Gathered in the table are 18 crystals that contain arsenic, together with their mean nearest-neighbour distance and density as calculated with MACE using MACE-MPA-0. Only the mean atomic mass is independent of the calculations, being determined by the formula alone.

\begin{tabular}{lrrrr}
\hline
crystal & structure & mean nearest-neighbour distance (Å) & density (g/cm³) & mean atomic mass (u) \\
\hline
Ag3AsO4 & P-43n & 1.9929 & 6.274 & 58 \\
Al3InAs3P & Pm & 2.4562 & 3.888 & 56 \\
Al6As4PN & Pm & 2.2780 & 3.434 & 42 \\
B6AsP2N3 & P31m & 1.7066 & 3.614 & 20 \\
CaPd2As2 & P4/mmm & 2.6742 & 6.984 & 81 \\
GaIn5As6 & Pmm2 & 2.6211 & 5.266 & 91 \\
Ga3InAs2P2 & Pmm2 & 2.4592 & 4.701 & 67 \\
Sr2AsH & P4/mmm & 2.7205 & 3.965 & 63 \\
Ta2NbAsO10 & Amm2 & 1.8376 & 4.937 & 49 \\
InNi2As & Pmn2\_1 & 2.4497 & 8.227 & 77 \\
In6SbAs5 & P31m & 2.6933 & 5.344 & 99 \\
FeAsO3 & R3m & 1.8682 & 4.279 & 36 \\
GaIn3SbAs3 & R3m & 2.6338 & 5.310 & 95 \\
FeReAs & P-62m & 2.3849 & 13.055 & 106 \\
In2AsO5 & P-1 & 1.8949 & 5.734 & 48 \\
EuRh2As2 & I4/mmm & 2.6401 & 8.465 & 102 \\
Al8In2As5P5 & Cm & 2.4225 & 3.523 & 49 \\
Ga3In3As4N2 & Pm & 2.2732 & 5.690 & 73 \\
\hline
\end{tabular}

At one end of the range of densities stands FeReAs with 13.055 g/cm³, at the other Al6As4PN with 3.434 g/cm³. Taken together, the entries show the density growing with the mean atomic mass in most cases, so that a higher mean atomic mass mostly goes with a higher density. A counterexample is provided by Ga3InAs2P2, whose mean atomic mass is higher than that of In2AsO5 (67 u against 48 u) while its density is lower (4.701 g/cm³ against 5.734 g/cm³). The lower density of Ga3InAs2P2 compared with In2AsO5, despite its heavier atoms, follows from the space those atoms occupy, which amounts to 23.66 Å³ per atom against 13.92 Å³.